## Calculated Fermi velocity and mean nearest-neighbour distance of crystals of two elements

This data set lists the Fermi velocity and mean nearest-neighbour distance of 13 crystals of two elements, all calculated with PBE in GPAW.

```
crystal   structure  mean Fermi velocity (×10⁵ m/s)  mean nearest-neighbour distance (Å)
BaSb2        P6/mmm                           4.958                               3.2682
GaTe      CsCl type                           8.635                               3.1918
Cd3Au    Cu3Au type                          11.855                               3.0694
HgS       rock salt                           5.085                               2.7879
Ag2P         P6/mmm                           7.450                               2.7416
HfGe      rock salt                           4.889                               2.7225
CrIr3    Cu3Au type                           5.451                               2.6979
CuRh           R-3m                           3.253                               2.6450
CrMo2        I4/mmm                           5.619                               2.6353
NbCr           R-3m                           4.308                               2.6179
LiCu2        P6/mmm                           9.777                               2.4625
TiC       rock salt                           5.707                               2.1679
BP        rock salt                          11.094                               2.1617
```

No clear trend connects the mean nearest-neighbour distance with the Fermi velocity here.